### Change in volume per atom, substitution energy and distance to the site's neighbours for a set of chlorine-doped crystals

Listed here are change in volume per atom, substitution energy and distance to the site's neighbours for 12 chlorine-doped crystals. They were obtained from calculations with SevenNet at the SevenNet-l3i5+D3(BJ) level.

| crystal | crystal structure | defect | change in volume (%) | substitution energy (eV) | mean distance to neighbours (Å) |
|---|---|---|---|---|---|
| Mg3ZnTe4 | P-43m | Cl-doped, cell of 32 atoms | −0.733 | −1.0 | 2.85 |
| ZrHf3Se8 | P-3m1 | Cl-doped, cell of 36 atoms | −0.327 | −0.7 | 2.69 |
| HfSnSeS3 | P3m1 | Cl-doped, cell of 24 atoms | 0.083 | −0.4 | 2.67 |
| GaSe | P6_3/mmc | Cl-doped, +2.4% biaxial strain in the (0001) plane, cell of 32 atoms | 0.436 | −0.2 | 2.62 |
| Zn4Be2Se3S3 | Cm | Cl-doped, cell of 36 atoms | 0.983 | 0.1 | 2.50 |
| Li2CdSnS4 | Pmn2_1 | Cl-doped, cell of 32 atoms | 1.162 | −0.5 | 2.59 |
| Ca3PbO | Pm-3m | Cl-doped, cell of 35 atoms | 2.745 | 3.0 | 2.62 |
| LuScSi2O7 | C2 | Cl-doped, cell of 33 atoms | 2.880 | 4.1 | 2.58 |
| ZnSn3O4 | Pmm2 | Cl-doped, cell of 32 atoms | 4.339 | 1.2 | 2.36 |
| Mg4ZnO5 | C2/m | Cl-doped, cell of 30 atoms | 5.579 | 4.9 | 2.33 |
| SiSn3O8 | Cmmm | Cl-doped, cell of 24 atoms | 8.519 | 3.3 | 2.39 |
| ZrSnO4 | P-3m1 | Cl-doped, cell of 24 atoms | 8.824 | 1.7 | 2.62 |

At the upper end of the distance to the site's neighbours range is Cl-doped Mg3ZnTe4 with 2.85 Å. At the lower end is Cl-doped Mg4ZnO5 with 2.33 Å. Crystals with a larger distance to the site's neighbours tend to have a lower substitution energy, though not in every case. The tendency does not hold for Cl-doped Ca3PbO compared with Cl-doped Zn4Be2Se3S3. With a larger distance to the site's neighbours (2.62 Å, against 2.50 Å for Cl-doped Zn4Be2Se3S3), Cl-doped Ca3PbO has a higher substitution energy, 3.0 eV against 0.1 eV.

All defects are treated as neutral, with energies for atoms exchanged with the pure elements.